Crystals with the fluorite structure: calculated mean nearest-neighbour distance, density of states near the Fermi level and density

For 7 crystals with the fluorite structure, the mean nearest-neighbour distance, density of states near the Fermi level and density listed in the table are results of calculations carried out with GPAW at the SCAN level.

\begin{tabular}{lrrr}
\hline
crystal & mean nearest-neighbour distance (Å) & DOS within 0.2 eV of the Fermi level (states/eV per atom) & density (g/cm³) \\
\hline
SiPb2 & 3.037 & 0.5 & 8.518 \\
PtPb2 & 2.897 & 0.4 & 13.516 \\
CoMo2 & 2.462 & 1.2 & 9.063 \\
RuSi2 & 2.436 & 0.7 & 5.869 \\
NiSi2 & 2.330 & 0.3 & 4.896 \\
CoSi2 & 2.300 & 0.3 & 5.102 \\
TiH2 & 1.904 & 0.5 & 3.899 \\
\hline
\end{tabular}

TiH2 has the smallest mean nearest-neighbour distance in the table, 1.904 Å, whereas that of SiPb2, 3.037 Å, is the largest. The data suggest that the density is generally higher in crystals whose mean nearest-neighbour distance is larger. A counterexample is provided by SiPb2, whose mean nearest-neighbour distance is larger than that of PtPb2 (3.037 Å against 2.897 Å) while its density is lower (8.518 g/cm³ against 13.516 g/cm³).